## Crystals that contain oxygen: volume per atom, Young's modulus and minimum optical phonon frequency

The table lists 14 crystals that contain oxygen with their volume per atom, Young's modulus and minimum optical phonon frequency. All values were calculated with SevenNet-l3i5 in SevenNet 0.13.0.

```
crystal      structure  volume per atom (Å³)  Young's modulus (GPa)  min. optical phonon at Γ (cm⁻¹)
Li2AlGaO4         C2/m                   8.8                  194.2                              211
ScAl2InO6        P-3m1                  10.9                  233.7                              108
CaZn2O3             C2                  14.0                   68.7                              106
RbNb4O5F        P4/mmm                  13.9                  188.0                               79
LuY2ScO6         P-6m2                  14.4                  168.2                               71
TiNbO4          Pmn2_1                  11.5                  214.6                               70
HfSiGeSnO8        Imm2                  10.7                  288.4                               68
Sc4PClO4          C2/m                  16.5                   84.6                               47
Ba2Bi2Se3O2       C2/m                  27.5                   40.1                               42
Al3BiO6             Pm                  14.7                   75.1                               41
HfTi2Pb3O9        Pmm2                  13.9                   75.0                               39
LaAs3O9         C222_1                  16.2                   51.8                               33
BaZr2PbO6       P4/mmm                  15.2                  196.2                             -108
TiPbTeO2        P4/mmm                  19.1                   82.7                             -516
```

Of all crystals here, Li2AlGaO4 has the highest minimum optical phonon frequency. Its value is 211 cm⁻¹. The lowest minimum optical phonon frequency belongs to TiPbTeO2, with -516 cm⁻¹. The table shows a trend. When the volume per atom is larger, the minimum optical phonon frequency is mostly lower. Among the departures from this tendency is CaZn2O3. Its volume per atom of 14.0 Å³ exceeds the 10.7 Å³ of HfSiGeSnO8, whereas its minimum optical phonon frequency (106 cm⁻¹) is higher than the 68 cm⁻¹ found for HfSiGeSnO8. Look for negative numbers in the frequency column. Each one is an imaginary frequency. A structure with such a frequency is not stable in this form. Keep in mind that these calculations do not show whether every crystal can be made. Some exist only on paper.